### Results for crystals of space group P3m1 that contain selenium: formation energy, elastic constant C33 and mean nearest-neighbour distance

This section reports calculated formation energy, elastic constant C33 and mean nearest-neighbour distance for 6 crystals of space group P3m1 that contain selenium. All values were obtained with WC as implemented in SIESTA.

| crystal | formation energy (eV/atom) | C33 (GPa) | mean nearest-neighbour distance (Å) |
|---|---|---|---|
| Mg2HgTe2Se | -0.6987 | 59.74 | 2.73 |
| ZnPbTeSe | -0.2832 | 61.50 | 2.66 |
| ZnSnTeSe | -0.2160 | 54.59 | 2.64 |
| MgHgSe2 | -0.7652 | 68.96 | 2.62 |
| CdHgSeS | -0.4237 | 84.40 | 2.57 |
| Zn3CdSeS3 | -0.7019 | 121.72 | 2.38 |

In general, the mean nearest-neighbour distance is smaller where the elastic constant C33 is higher, with some exceptions. The tendency does not hold for Mg2HgTe2Se and ZnSnTeSe: with 59.74 GPa the elastic constant C33 of Mg2HgTe2Se is higher than the 54.59 GPa of ZnSnTeSe, while the mean nearest-neighbour distance of Mg2HgTe2Se, 2.73 Å, is larger than that of ZnSnTeSe, 2.64 Å. At the two ends of the range in elastic constant C33 are ZnSnTeSe, with 54.59 GPa, and Zn3CdSeS3, with 121.72 GPa.